Calculated longitudinal speed of sound, Debye temperature and Poisson's ratio of crystals that contain arsenic

Calculations with PBEsol, run in the unnamed plane-wave code, supply the longitudinal speed of sound, Debye temperature and Poisson's ratio of the 10 crystals that contain arsenic in the table. The formula alone determines the mean atomic mass, so this column is not a calculated result.

| crystal | mean atomic mass (u) | longitudinal speed of sound (km/s) | elastic Debye temperature (K) | Poisson's ratio |
|---|---|---|---|---|
| CdPbAs2 (I-42d) | 117.4 | 3.351 | 182.8 | 0.33 |
| In2AsP (R-3m) | 83.9 | 4.309 | 267.4 | 0.32 |
| Na4Zn3HgAs4 (I-42m) | 65.7 | 3.543 | 229.6 | 0.30 |
| GaIn3As3P (Amm2) | 83.7 | 4.345 | 265.9 | 0.29 |
| GaIn5As2P4 (P1) | 76.5 | 4.652 | 288.4 | 0.29 |
| AlGaIn2Sb3As (Cm) | 95.8 | 3.993 | 236.1 | 0.28 |
| Ga4In3As7 (R3m) | 82.0 | 4.406 | 279.6 | 0.27 |
| Al2Ga2Sb3As (R3m) | 79.2 | 4.536 | 284.0 | 0.26 |
| Ba2Ca3As2O2 (I4/mmm) | 64.1 | 4.448 | 294.7 | 0.25 |
| Li5HfAs2N (P4/mmm) | 41.9 | 5.325 | 435.7 | 0.21 |

A higher longitudinal speed of sound usually goes with a higher Debye temperature, although the trend is not strict. One exception involves GaIn3As3P and In2AsP. Although GaIn3As3P has the higher longitudinal speed of sound, with 4.345 km/s against 4.309 km/s, its Debye temperature of 265.9 K is lower than that of In2AsP, 267.4 K. Of all entries, Li5HfAs2N shows the highest Debye temperature (435.7 K), while CdPbAs2 shows the lowest (182.8 K).